The table lists minimum direct gaps for 10 crystals of two elements, calculated with LAK in VASP. The calculations use structures relaxed earlier with rVV10. Unlike the other values, the mean atomic mass is not computed. It is derived from the formula.

```
crystal,minimum direct gap (eV),mean atomic mass (u)
SiP (C2/m),1.53,30
GeP (C2/m),1.02,52
MoS2 (R3m),1.75,53
WO2 (R3m),1.69,72
SnS (Pnma),1.62,75
WS2 (R3m),1.93,83
SnSe (Pnma),1.38,99
WSe2 (P6_3/mmc),1.57,114
WSe2 (R3m),1.65,114
WTe2 (R3m),1.14,146
```

In this table, mean atomic mass does not follow minimum direct gap in any clear way. WS2 has the largest minimum direct gap in the table (1.93 eV), GeP the smallest (1.02 eV).